Below are 14 crystals of space group C2 that contain oxygen with their band gaps, as calculated in GPAW with HSE06@PBE. We relaxed the structures with LDA first and then ran the calculations on them. The mean atomic mass in the table comes straight from the formula, not from the calculations.

| crystal | mean atomic mass (u) | band gap (eV) |
|---|---|---|
| Si2CO6 | 18.24 | 8.4 |
| Si3GeO8 | 23.74 | 6.9 |
| AlGaP2O8 | 23.89 | 7.1 |
| Si2GeO6 | 24.98 | 6.9 |
| Ca2MgCdSi4O12 | 26.06 | 6.2 |
| Si3SnO8 | 27.58 | 5.5 |
| Si2SnO6 | 30.10 | 5.3 |
| Li2TaNbO6 | 38.37 | 5.7 |
| ZrHf2Si2SnO12 | 45.28 | 5.7 |
| LaLuNb2O8 | 52.31 | 5.5 |
| TaGaO4 | 52.44 | 5.4 |
| LaYTaNbO8 | 52.47 | 5.8 |
| LaYTa2O8 | 59.81 | 6.0 |
| Au4S3O3 | 93.21 | 1.2 |

There is a rough trend that the mean atomic mass is lower where the band gap is larger. LaYTa2O8 and Si2SnO6 do not follow this. The band gap of LaYTa2O8 is larger (6.0 eV versus 5.3 eV), but its mean atomic mass of 59.81 u is higher than the 30.10 u of Si2SnO6. The same happens with LaYTaNbO8 and Si3SnO8. Of the two, LaYTaNbO8 has the larger band gap (5.8 eV vs. 5.5 eV), while its mean atomic mass (52.47 u) is higher than that of Si3SnO8 (27.58 u).